Calculated density of states near the Fermi level and work function of films with (001) faces that contain silicon

For 12 films with (001) faces that contain silicon, the density of states near the Fermi level and work function were calculated in GPAW 26.7.0 with PBE. The results are tabulated here. The structures used here were first relaxed with PBEsol.

```json
[
  {"crystal": "Ni3PtSi4(001)", "crystal structure": "–", "film": "11 Å, Pt at the surface", "DOS within 0.2 eV of the Fermi level (states/eV per atom)": 0.33, "work function (eV)": 4.605},
  {"crystal": "CoNi3Si4(001)", "crystal structure": "–", "film": "11 Å, Co at the surface", "DOS within 0.2 eV of the Fermi level (states/eV per atom)": 0.36, "work function (eV)": 4.465},
  {"crystal": "Ni2PtSi3(001)", "crystal structure": "–", "film": "8 Å, Pt at the surface", "DOS within 0.2 eV of the Fermi level (states/eV per atom)": 0.37, "work function (eV)": 4.688},
  {"crystal": "NbWSi4(001)", "crystal structure": "I4_1/amd", "film": "8.0 Å", "DOS within 0.2 eV of the Fermi level (states/eV per atom)": 0.42, "work function (eV)": 4.289},
  {"crystal": "CoRuSi2(001)", "crystal structure": "–", "film": "9 Å, Ru at the surface", "DOS within 0.2 eV of the Fermi level (states/eV per atom)": 0.47, "work function (eV)": 4.464},
  {"crystal": "CoNiSi2(001)", "crystal structure": "P2_1", "film": "13.3 Å", "DOS within 0.2 eV of the Fermi level (states/eV per atom)": 0.47, "work function (eV)": 4.740},
  {"crystal": "BaCaSi2(001)", "crystal structure": "–", "film": "8 Å, Ba at the surface", "DOS within 0.2 eV of the Fermi level (states/eV per atom)": 0.51, "work function (eV)": 2.110},
  {"crystal": "Ta2NbSi6(001)", "crystal structure": "C222", "film": "19.7 Å", "DOS within 0.2 eV of the Fermi level (states/eV per atom)": 0.57, "work function (eV)": 4.162},
  {"crystal": "TiWMoSi6(001)", "crystal structure": "–", "film": "10 Å, Ti at the surface", "DOS within 0.2 eV of the Fermi level (states/eV per atom)": 0.58, "work function (eV)": 4.345},
  {"crystal": "ZrSi2(001)", "crystal structure": "Fddd", "film": "6.7 Å", "DOS within 0.2 eV of the Fermi level (states/eV per atom)": 0.71, "work function (eV)": 3.519},
  {"crystal": "NbSi2(001)", "crystal structure": "I4/mmm", "film": "4.1 Å", "DOS within 0.2 eV of the Fermi level (states/eV per atom)": 0.74, "work function (eV)": 4.340},
  {"crystal": "Co2PtSi(001)", "crystal structure": "–", "film": "9 Å, Si at the surface", "DOS within 0.2 eV of the Fermi level (states/eV per atom)": 1.10, "work function (eV)": 4.828}
]
```

Range of the work function: from 2.110 eV for BaCaSi2(001) to 4.828 eV for Co2PtSi(001). Across these crystals, the work function does not follow the density of states near the Fermi level in any clear way. Mean work function: 4.707 eV for the 3 crystals that contain platinum, 4.048 eV for the rest.